The density and volume per atom of crystals that contain tungsten

Listed below are 10 crystals that contain tungsten together with their density and volume per atom, as calculated in the chgnet package at the CHGNet 0.3.0+D3(BJ) level. Unlike the other columns, the mean atomic mass is fixed by the formula and was not computed.

```
crystal    structure  mean atomic mass (u)  density (g/cm³)  volume per atom (Å³)
W2Se3S            Cm                   106             9.11                 19.34
W3MoSe8         Pmm2                   107             8.87                 19.96
W3MoSe5S3       P3m1                    95             8.32                 18.94
WMoSe4          Pmmn                    99             8.29                 19.89
WMoSe4         P-6m2                    99             8.28                 19.90
WMoSe4         P-3m1                    99             8.28                 19.90
InCuW2O8          P2                    56             7.78                 11.98
W3MoS8          Pmm2                    75             7.08                 17.68
WMoS4          P-3m1                    68             6.41                 17.63
WMo3S8          Pmm2                    61             5.74                 17.55
```

The density ranges from 5.74 g/cm³ for WMo3S8 up to 9.11 g/cm³ for W2Se3S. There is a tendency, rather than a strict rule, for a higher density to accompany a higher mean atomic mass.

Compare W3MoSe5S3 with WMoSe4 (P-6m2). The density is 8.32 g/cm³ for W3MoSe5S3 and 8.28 g/cm³ for WMoSe4 (P-6m2), so W3MoSe5S3 has the higher density, but its mean atomic mass is lower: 95 u against 99 u. Recall that density equals mean atomic mass over volume per atom. For a mass in u and a volume in Å³, the factor 1.6605 converts the result to g/cm³.